Below are Poisson's ratio, mean nearest-neighbour distance, Debye temperature and estimated Vickers hardness of 10 crystals of space group C2. We calculated them with tblite 0.8.0 at the GFN1-xTB level.

| crystal | Poisson's ratio | mean nearest-neighbour distance (Å) | elastic Debye temperature (K) | estimated Vickers hardness (GPa) |
|---|---|---|---|---|
| Si5SnC6 | 0.239 | 1.93 | 812.85 | 18.6 |
| Si3Ge5Sn2C10 | 0.246 | 1.96 | 635.46 | 16.2 |
| SiGe7Sn2C10 | 0.245 | 1.97 | 588.89 | 15.4 |
| Al2Ga3InP6 | 0.283 | 2.41 | 380.31 | 5.5 |
| Si5Ge6Sn | 0.294 | 2.47 | 345.58 | 5.5 |
| Ga3In2P5 | 0.291 | 2.45 | 335.49 | 5.3 |
| Al5As2P3 | 0.285 | 2.39 | 411.64 | 5.2 |
| AlGa2In2P5 | 0.303 | 2.43 | 336.34 | 4.9 |
| Al4GaInAs2P4 | 0.313 | 2.41 | 341.72 | 4.4 |
| In5As2P3 | 0.348 | 2.59 | 226.77 | 3.1 |

Si5SnC6 has the highest Debye temperature here (812.85 K). In5As2P3 has the lowest (226.77 K). Where the mean nearest-neighbour distance is larger, the Debye temperature is usually lower. Compare Si5Ge6Sn (mean nearest-neighbour distance 2.47 Å, Debye temperature 345.58 K) with AlGa2In2P5 (mean nearest-neighbour distance 2.43 Å, Debye temperature 336.34 K). Here the crystal with the larger mean nearest-neighbour distance has the higher Debye temperature.